Calculated reflectances at 589 nm: crystals that contain oxygen

The table below collects the reflectances at 589 nm for 13 crystals that contain oxygen, computed with HSE06+BSE in VASP. Before any of these calculations, the crystal structures had been relaxed with HSE06, which is another method. One column doesn't come from the calculations at all. The mean atomic mass follows directly from each formula.

```
crystal           structure  mean atomic mass (u)  reflectance at 589 nm (%)
GeSiO3     cubic perovskite                 29.74                      21.44
Ca2GeO4              I4/mmm                 30.97                      11.42
AgNbO3                 P4mm                 49.75                      19.67
Zn2GeO4               I-42d                 38.20                      10.30
Be8S7O                 Imm2                 19.53                      15.87
Sr2TaAlO6             Fm-3m                 47.92                      11.85
Zn2SiO4               I-42d                 31.83                       8.28
TiGeO3     cubic perovskite                 33.70                      27.19
Zn4SiGeO8               I-4                 35.02                       9.21
Sr2TaAlO6            P4/mmm                 47.92                      12.34
Rb2KNb3O9              P3m1                 42.18                      14.82
LaInO3     cubic perovskite                 60.35                      14.62
TiO2               I4_1/amd                 26.62                      19.20
```

Of all the crystals here, TiGeO3 gives the highest reflectance at 589 nm, 27.19 %, and Zn2SiO4 the lowest reflectance at 589 nm, 8.28 %. Here the reflectance at 589 nm doesn't say much about the mean atomic mass, and the two don't line up in any clear way. Here's one grouping: 3 crystals that contain zinc, with a mean reflectance at 589 nm of 9.26 %, and the others, with a mean of 16.84 %. Now Rb2KNb3O9 and LaInO3 are almost equal in reflectance at 589 nm, 14.82 % and 14.62 %, yet their mean atomic mass differs clearly, 42.18 u against 60.35 u.